# Table of crystals of three elements with elastic constant C11, Young's modulus and elastic constant C33

The numbers below are calculated, not measured: elastic constant C11, Young's modulus and elastic constant C33 for 13 crystals of three elements, obtained with MACE-MPA-0 in MACE.

| crystal | C11 (GPa) | Young's modulus (GPa) | C33 (GPa) |
|---|---|---|---|
| WSeO6 (P4/mmm) | 428.22 | 228 | 339.17 |
| Hf2Ta3N5 (R-3m) | 419.31 | 210 | 382.88 |
| TiCrN2 (P6_3/mmc) | 368.14 | 266 | 401.16 |
| BaBe3O4 (P-62c) | 251.59 | 173 | 244.07 |
| Mn4CoP (P4/mcc) | 244.81 | 165 | 280.75 |
| NbVO4 (P-42_1m) | 235.52 | 210 | 356.43 |
| La2PO2 (I4/mmm) | 177.24 | 51 | 109.88 |
| Ga5AsP4 (R3m) | 139.49 | 106 | 146.76 |
| Mg4ZnSe5 (I4/m) | 114.28 | 100 | 116.71 |
| BaAl2P2 (P6_3/mmc) | 113.27 | 101 | 122.62 |
| TiWTe8 (P422) | 77.48 | 54 | 61.24 |
| NaAg7O4 (R-3m) | 53.67 | 10 | 67.54 |
| Li6FePb2 (P-62m) | 48.39 | 24 | 65.27 |

On the whole, Young's modulus and elastic constant C33 rise together here. Where the Young's modulus is higher, the elastic constant C33 is usually higher as well. For TiWTe8 and NaAg7O4, the Young's modulus is 54 GPa and 10 GPa, and the elastic constant C33 is 61.24 GPa and 67.54 GPa. Here the crystal with the higher Young's modulus has the lower elastic constant C33, against the tendency. The Young's modulus ranges from 10 GPa for NaAg7O4 up to 266 GPa for TiCrN2.